# Calculated band gap and formation energy for crystals of space group Pm that contain nitrogen

Listed here are 9 crystals of space group Pm that contain nitrogen together with their band gap and formation energy. The values come from LDA calculations run in CP2K. The mean atomic mass comes from the formula of each crystal rather than from the calculations.

```
crystal      mean atomic mass (u)  band gap (eV)  formation energy (eV/atom)
SiGe4SnN8                    39.2           2.52                       -0.50
Si3GeSn2N8                   36.2           2.48                       -0.74
Zn3Al2Si3N8                  27.9           2.29                       -1.19
Zr3Si2GeN8                   36.8           1.81                       -1.33
Al2GaAsN4                    31.8           0.27                       -0.81
AlGa2SbN4                    43.0           0.00                       -0.51
Al6As4PN                     42.2           0.00                       -0.58
Ga6As4PN                     63.6           0.00                       -0.31
In6As4PN                     86.1           0.00                       -0.13
```

In most cases, a crystal whose mean atomic mass is higher also has a higher formation energy. One exception is Zr3Si2GeN8. Its mean atomic mass of 36.8 u is higher than the 31.8 u of Al2GaAsN4, but its formation energy, -1.33 eV/atom, is lower than that of Al2GaAsN4, -0.81 eV/atom. The formation energy grows steadily as one element is replaced by the next heavier member of its group (Al6As4PN -0.58 eV/atom, Ga6As4PN -0.31 eV/atom, In6As4PN -0.13 eV/atom). As is common for LDA, the calculated band gaps are likely smaller than measured ones.